# Crystals of the NiAs type, computed Sommerfeld coefficient, quasiparticle mass enhancement and maximum instantaneous d-shell moment

The table holds calculated Sommerfeld coefficient, quasiparticle mass enhancement and maximum instantaneous d-shell moment of 11 crystals of the NiAs type. Method: PBEsol+DMFT. Program: w2dynamics 1.1.5 on the bands of Quantum ESPRESSO 7.5. The crystal structures were relaxed beforehand with r2SCAN, a different method. The DMFT results are for the paramagnetic state at 600 K. The mean atomic mass is not a calculated result. It follows from the formula.

```
crystal  mean atomic mass (u)  Sommerfeld coefficient γ (mJ/(K²·mol of atoms))  mass enhancement  max. instantaneous moment of a d shell (μB)
VS                         42                                              3.4              1.52                                          2.0
CoSn                       89                                              2.7              1.50                                          1.4
TiTe                       88                                              3.1              1.46                                          1.8
CrP                        41                                              2.3              1.33                                          1.9
TiS                        40                                              2.4              1.28                                          1.6
CoSi                       44                                              1.4              1.24                                          1.3
TiN                        31                                              1.2              1.19                                          1.4
NbSe                       86                                              2.3              1.15                                          1.7
TiSi                       38                                              1.6              1.15                                          1.6
RhPb                      155                                              0.9              1.09                                          1.1
PdPb                      157                                              1.5              1.02                                          0.7
```

Where the Sommerfeld coefficient is larger, the maximum instantaneous d-shell moment is mostly larger too. CoSn and CrP break the trend. The Sommerfeld coefficient is larger for CoSn (2.7 mJ/(K²·mol of atoms)) than for CrP (2.3 mJ/(K²·mol of atoms)). The maximum instantaneous d-shell moment is smaller for CoSn (1.4 μB) than for CrP (1.9 μB). A further exception follows. PdPb has a larger Sommerfeld coefficient than TiN (1.5 mJ/(K²·mol of atoms) against 1.2 mJ/(K²·mol of atoms)). Its maximum instantaneous d-shell moment is smaller (0.7 μB against 1.4 μB). VS has the largest maximum instantaneous d-shell moment in the table, 2.0 μB. The smallest maximum instantaneous d-shell moment belongs to PdPb, with 0.7 μB.